### Computed volume per atom and density for a set of crystals that contain germanium

For 8 crystals that contain germanium I computed the volume per atom and density with PET-OMAD-S in UPET 0.3.1. The table gives the results. The mean atomic mass is not a calculated result but follows from the formula.

```
crystal,structure,volume per atom (Å³),density (g/cm³),mean atomic mass (u)
SiGe3O8,P2/m,9.02,5.7,31
Ge5C7,Cm,12.33,5.0,37
Mg2GeSnSe6,R3,23.20,5.1,71
LaCo2SiGe,I4mm,16.02,7.4,71
GeBi2S4,I-4m2,23.82,6.2,88
PtGe2,P6/mmm,16.66,11.3,113
GeSn3Sb4,P-3m1,27.26,7.0,114
Hf3Ge2,P6_3/mmc,21.64,10.4,136
```

Broadly, the volume per atom rises with the mean atomic mass across the table, though not in every case. One exception is PtGe2: its mean atomic mass is higher than that of Mg2GeSnSe6 (113 u against 71 u), yet its volume per atom is smaller (16.66 Å³ against 23.20 Å³). At the top of the range in volume per atom is GeSn3Sb4 with 27.26 Å³, at the bottom SiGe3O8 with 9.02 Å³.